Using PBEsol within GPAW, we calculated the maximum zone-centre phonon frequency without LO shift and Young's modulus of 11 crystals of space group P2/m. The results are collected in the table.

| crystal | max. phonon at Γ, no LO shift (cm⁻¹) | Young's modulus (GPa) |
|---|---|---|
| LaLuF6 | 448.39 | 89.3 |
| LuYF6 | 461.73 | 114.5 |
| LuScF6 | 513.38 | 114.8 |
| AlNiCu2 | 336.32 | 138.8 |
| Mg4ZnCdO6 | 606.22 | 219.4 |
| YScIn2N4 | 594.00 | 252.5 |
| LuScIn2N4 | 595.15 | 266.0 |
| Hf2GeSnO8 | 789.78 | 268.2 |
| YAl2InN4 | 643.59 | 313.8 |
| Hf2SiGeO8 | 861.91 | 315.5 |
| Si2GeSnO8 | 897.83 | 366.9 |

Among the crystals considered, Si2GeSnO8 has the highest Young's modulus (366.9 GPa), while LaLuF6 has the lowest (89.3 GPa). A higher Young's modulus is, for the most part, accompanied by a higher maximum zone-centre phonon frequency without LO shift.

One departure from the trend concerns AlNiCu2 and LuYF6: the Young's modulus of AlNiCu2 is higher (138.8 GPa versus 114.5 GPa), yet its maximum zone-centre phonon frequency without LO shift (336.32 cm⁻¹) is lower than that of LuYF6 (461.73 cm⁻¹). Separating the 3 crystals that contain fluorine from the rest gives mean Young's modulus values of 106.2 GPa and 267.6 GPa, respectively.